Values of work function and density of states near the Fermi level calculated for films with (001) faces that contain molybdenum

For 8 films with (001) faces that contain molybdenum, the work function and density of states near the Fermi level were calculated with r2SCAN+rVV10. The calculations were performed with VASP 6.6.1, and the results are collected in the table. All calculations were performed on structures previously relaxed with PBEsol.

| crystal | crystal structure | film | work function (eV) | DOS within 0.2 eV of the Fermi level (states/eV per atom) |
|---|---|---|---|---|
| Pd2Pt4Mo3(001) | – | 12 Å, Pd at the surface | 5.20 | 0.888 |
| Pt2Mo(001) | Immm | 8.3 Å | 5.55 | 0.843 |
| AlMoB(001) | Cmcm | 6.2 Å | 4.51 | 0.637 |
| Ni2Pt4Mo3(001) | – | 12 Å, Ni at the surface | 5.22 | 1.001 |
| Ta2MoSi6(001) | C222 | 19.6 Å | 4.01 | 0.460 |
| Ag2Pt4Mo3(001) | – | 12 Å, Ag at the surface | 4.69 | 0.691 |
| PtMo(001) | Pmma | 19.7 Å | 5.27 | 0.718 |
| TaW2Mo(001) | C2/c | 9.0 Å | 4.78 | 0.617 |

In general, a larger work function is accompanied by a higher density of states near the Fermi level. This trend is not followed by Pt2Mo(001) and Ni2Pt4Mo3(001). For Pt2Mo(001), the work function is 5.55 eV and the density of states near the Fermi level is 0.843 states/eV per atom, while for Ni2Pt4Mo3(001) they are 5.22 eV and 1.001 states/eV per atom. Thus the work function of Pt2Mo(001) is larger, but its density of states near the Fermi level is lower. A further exception is found for PtMo(001) and Pd2Pt4Mo3(001): PtMo(001) has the larger work function of the two (5.27 eV against 5.20 eV), yet its density of states near the Fermi level (0.718 states/eV per atom) is lower than that of Pd2Pt4Mo3(001) (0.888 states/eV per atom).